Minimum direct gap, effective hole mass, formation energy and effective electron mass, computed for crystals that contain strontium

The following table gives minimum direct gap, effective hole mass, formation energy and effective electron mass for 11 crystals that contain strontium, as calculated by GPAW at the PBE level.

| crystal | structure | minimum direct gap (eV) | hole mass (mₑ) | formation energy (eV/atom) | electron mass (mₑ) |
|---|---|---|---|---|---|
| Sr2CaCl6 | I4/mmm | 4.47 | 2.241 | −2.3012 | 0.44 |
| Sr2ZrHfO6 | I4/m | 3.89 | 2.266 | −3.3078 | 0.67 |
| SrLaTlWO6 | F-43m | 2.49 | 0.985 | −2.4083 | 0.65 |
| SrTiO3 | cubic perovskite | 2.21 | 1.191 | −3.1203 | 0.59 |
| Sr2TaInN4 | C2/m | 1.10 | 0.484 | −0.5994 | 0.33 |
| SrAgSeCl | P4/nmm | 1.07 | 0.656 | −1.4189 | 0.22 |
| SrGaSiH | P3m1 | 1.04 | 0.492 | −0.3990 | 0.27 |
| Sr2CdP2 | Ibam | 1.04 | 0.388 | −0.8621 | 0.90 |
| SrTiCu2Se4 | Ama2 | 1.01 | 0.689 | −0.9408 | 1.16 |
| Ba2SrSn3O9 | P-3m1 | 0.81 | 1.019 | −2.1656 | 0.15 |
| Sr2HgP2 | Ibam | 0.59 | 0.296 | −0.7662 | 0.75 |

The largest value of minimum direct gap belongs to Sr2CaCl6 (4.47 eV), the smallest to Sr2HgP2 (0.59 eV). In most cases, the larger the minimum direct gap, the larger the effective hole mass. One exception: minimum direct gap is 1.10 eV for Sr2TaInN4 and 0.81 eV for Ba2SrSn3O9, while effective hole mass is 0.484 mₑ for Sr2TaInN4 and 1.019 mₑ for Ba2SrSn3O9, so the effective hole mass of Sr2TaInN4 is smaller despite its larger minimum direct gap.